For 12 crystals of space group P6/mmm, the formation energy, volume per atom and maximum atomic spin moment were calculated with PBE using VASP. The values are given below. The mean atomic mass in the table is not a result of the calculations but follows directly from the formula.

| crystal | formation energy (eV/atom) | mean atomic mass (u) | volume per atom (Å³) | max. spin moment of an atom (μB) |
|---|---|---|---|---|
| BaIn9Ni2 | −0.197 | 107.34 | 24.87 | 0.00 |
| CaGa9Ni2 | −0.274 | 65.41 | 17.90 | 0.00 |
| CaCr2Ga9 | −0.117 | 64.30 | 17.38 | 1.34 |
| MgMn6Ga2Sn4 | −0.032 | 74.48 | 16.78 | 2.53 |
| YNi6Ge2Sn4 | −0.342 | 81.63 | 15.92 | 0.00 |
| HfNi6Si2Ge4 | −0.437 | 67.49 | 13.11 | 0.00 |
| Ca3Co13B2 | −0.034 | 50.44 | 13.04 | 1.74 |
| Y3Co13C2 | −0.143 | 58.71 | 12.63 | 1.57 |
| LuMn3CoC | −0.093 | 68.45 | 12.62 | 1.93 |
| TaFe6Si6 | −0.416 | 52.66 | 12.05 | 1.23 |
| Lu5Co19B6 | −0.375 | 68.65 | 11.74 | 1.62 |
| Ti3CoB8 | −0.808 | 24.08 | 8.23 | 0.00 |

Maximum atomic spin moment and formation energy follow each other loosely: the crystals with a larger maximum atomic spin moment are mostly those with a higher formation energy. A counterexample is given by TaFe6Si6 and BaIn9Ni2. Although TaFe6Si6 has the larger maximum atomic spin moment (1.23 μB against 0.00 μB), a lower formation energy is obtained for it (−0.416 eV/atom against −0.197 eV/atom). Likewise, for Lu5Co19B6 and CaGa9Ni2 the maximum atomic spin moment is larger for Lu5Co19B6 (1.62 μB against 0.00 μB), while the formation energy of Lu5Co19B6 is lower (−0.375 eV/atom against −0.274 eV/atom). Of all entries, MgMn6Ga2Sn4 has the highest formation energy, at −0.032 eV/atom, while Ti3CoB8 has the lowest formation energy, at −0.808 eV/atom.